Table of density and formation energy: crystals that contain scandium

For 8 crystals that contain scandium, density and formation energy were calculated with PBEsol in the unnamed plane-wave code, and the table gives the results.

| crystal | structure | density (g/cm³) | formation energy (eV/atom) |
|---|---|---|---|
| YScSi2O7 | C2/m | 3.8 | −3.28 |
| YSc4N5 | I4/mmm | 4.7 | −1.98 |
| BaScIO2 | Cmcm | 4.8 | −2.84 |
| SrSc2SnO6 | R32 | 5.1 | −2.77 |
| Sc2AlGa3 | R-3m | 5.3 | −0.57 |
| Sc2GeTe4 | I-4m2 | 5.7 | −0.82 |
| Sc2TaN3O | Immm | 6.3 | −1.57 |
| MgScAg2 | Heusler | 6.4 | −0.30 |

Of all entries, MgScAg2 has the highest density (6.4 g/cm³) and YScSi2O7 the lowest (3.8 g/cm³). Broadly, density rises with formation energy. The tendency fails for Sc2AlGa3 and Sc2TaN3O: formation energy −0.57 eV/atom against −1.57 eV/atom, density 5.3 g/cm³ against 6.3 g/cm³. The crystal with the higher formation energy, Sc2AlGa3, has the lower density. These calculations do not show whether all of these crystals can be made, and some exist only on paper.